### Selected crystals that contain lanthanum: calculated densities of states near the Fermi level

The table lists the densities of states near the Fermi level of 16 crystals that contain lanthanum, calculated with LDA in VASP. The atomic positions and cell shapes come from an earlier relaxation with PBE. Unlike the other columns, the mean atomic mass requires no calculation beyond the formula.

```
crystal,mean atomic mass (u),DOS within 0.2 eV of the Fermi level (states/eV per atom)
LaInSb (I4_1md),125.2,0.45
La2AlRuO6 (P4/mmm),50.2,0.38
LaYNi2S6 (P4/mmm),53.8,0.57
LaYNi2Se6 (P4/mmm),81.9,0.60
LaRhGe3 (I4mm),91.9,0.34
La2ScTiO6 (P4/mmm),46.7,0.42
LaNi2SiSn (I4mm),80.6,0.78
LaCeTa2Te2 (P4mm),149.4,1.63
KLaRu2O6 (P4/mmm),47.6,0.74
LaTiO3 (P3m1),47.0,0.64
La2FeCoSi2 (P-4m2),74.8,0.54
LaAl3Ag (I4mm),65.5,0.28
RbLaIrO4 (I4mm),68.7,0.59
LaC2 (I4/mmm),54.3,0.35
LaInAs (I4_1md),109.6,0.41
LaCeTa2Se2 (P4mm),133.1,1.36
```

Within this set, the mean atomic mass gives no useful indication of the density of states near the Fermi level. Of the crystals listed, LaCeTa2Te2 has the highest density of states near the Fermi level (1.63 states/eV per atom) and LaAl3Ag the lowest (0.28 states/eV per atom).